# Table of mean nearest-neighbour distance and minimum direct gap for crystals that contain oxygen

The values in the following table are the mean nearest-neighbour distance and minimum direct gap of 8 crystals that contain oxygen. I obtained them from RPBE calculations carried out in SIESTA.

```json
[
  {"crystal": "ZrTiSn2O6", "structure": "Amm2", "mean nearest-neighbour distance (Å)": 2.015, "minimum direct gap (eV)": 1.7},
  {"crystal": "CaHfO3", "structure": "cubic perovskite", "mean nearest-neighbour distance (Å)": 2.240, "minimum direct gap (eV)": 4.1},
  {"crystal": "SnSiO4", "structure": "Cmmm", "mean nearest-neighbour distance (Å)": 1.872, "minimum direct gap (eV)": 1.2},
  {"crystal": "Mg2TiSiO6", "structure": "R3", "mean nearest-neighbour distance (Å)": 1.890, "minimum direct gap (eV)": 3.4},
  {"crystal": "SrHfO3", "structure": "I4/mcm", "mean nearest-neighbour distance (Å)": 2.215, "minimum direct gap (eV)": 4.1},
  {"crystal": "LaSc2BiO6", "structure": "R32", "mean nearest-neighbour distance (Å)": 2.173, "minimum direct gap (eV)": 1.8},
  {"crystal": "CaZrO3", "structure": "cubic perovskite", "mean nearest-neighbour distance (Å)": 2.255, "minimum direct gap (eV)": 3.6},
  {"crystal": "SiO2", "structure": "rutile", "mean nearest-neighbour distance (Å)": 1.784, "minimum direct gap (eV)": 4.7}
]
```

I find the largest minimum direct gap for SiO2 and the smallest for SnSiO4, at 4.7 eV and 1.2 eV respectively. Knowing the mean nearest-neighbour distance of a crystal in this table tells little about its minimum direct gap. The mean nearest-neighbour distance hardly differs between SnSiO4 (1.872 Å) and Mg2TiSiO6 (1.890 Å), yet the minimum direct gap does: 1.2 eV against 3.4 eV.